We computed the birefringence, mean nearest-neighbour distance and electronic permittivity of 15 crystals of space group R3m that contain oxygen with r2SCAN+D3(BJ)-ATM in the unnamed plane-wave code. The values are listed below.

| crystal | birefringence, extraordinary less ordinary index | mean nearest-neighbour distance (Å) | electronic relative permittivity |
|---|---|---|---|
| KClO3 | -0.1204 | 1.768 | 2.41 |
| K2BrClO6 | -0.1301 | 1.838 | 2.58 |
| Mg3ZnSiSnO8 | -0.0278 | 1.865 | 3.39 |
| MgZn3SiSnO8 | 0.0186 | 1.870 | 3.85 |
| KBrO3 | -0.1348 | 1.906 | 2.82 |
| MgZnO2 | -0.0307 | 1.962 | 3.47 |
| KLiNb2O6 | -0.1181 | 1.977 | 4.67 |
| NaNbO3 | -0.0888 | 2.012 | 4.76 |
| Ba3TaNbO8 | 0.0308 | 2.028 | 3.53 |
| KNaNb2O6 | -0.0883 | 2.040 | 4.87 |
| BaTiO3 | -0.0984 | 2.055 | 5.33 |
| BaSrTi2O6 | -0.0603 | 2.057 | 5.44 |
| CsKNb2O6 | -0.1501 | 2.063 | 4.66 |
| KNbO3 | -0.0911 | 2.066 | 4.93 |
| RbKNb2O6 | -0.1107 | 2.067 | 4.85 |

Looking down the table, one sees that the electronic permittivity mostly follows the mean nearest-neighbour distance: crystals with a larger mean nearest-neighbour distance usually have a higher electronic permittivity. CsKNb2O6 is an exception to this trend: its mean nearest-neighbour distance is larger than that of KNaNb2O6 (2.063 Å against 2.040 Å), yet its electronic permittivity is lower (4.66 against 4.87). RbKNb2O6 and BaTiO3 are likewise an exception, since RbKNb2O6 has the larger mean nearest-neighbour distance, 2.067 Å compared with 2.055 Å, but an electronic permittivity that is lower: 4.85 compared with 5.33.